### Computed work function and density of states near the Fermi level in films with (100) faces

Here I collect 8 films with (100) faces together with their work function and density of states near the Fermi level. All values come from my own AM05 calculations in SIESTA. I should add that the structures themselves were relaxed earlier with r2SCAN, not with the method used for these values.

```
crystal,crystal structure,film,work function (eV),DOS within 0.2 eV of the Fermi level (states/eV per atom)
Hf6CN5(100),C2/m,20.3 Å,2.02,0.25
ZrHfN(100),Cmmm,15.0 Å,2.94,0.64
In4CuAg(100),I422,6.8 Å,3.93,0.44
TiWO4(100),I-4m2,3.9 Å,3.95,0.42
AlAg8(100),I4/mmm,8.5 Å,4.02,0.32
LaPd2Sb2(100),P4/nmm,4.6 Å,4.09,0.59
ZrNiP2(100),P4/nmm,7.2 Å,4.26,0.65
Cu5Pt(100),C2/m,10.5 Å,4.39,0.36
```

Here work function and density of states near the Fermi level do not follow each other in any obvious way. With 4.02 eV and 4.09 eV, AlAg8(100) and LaPd2Sb2(100) are almost equal in work function. Their density of states near the Fermi level, however, is 0.32 states/eV per atom and 0.59 states/eV per atom.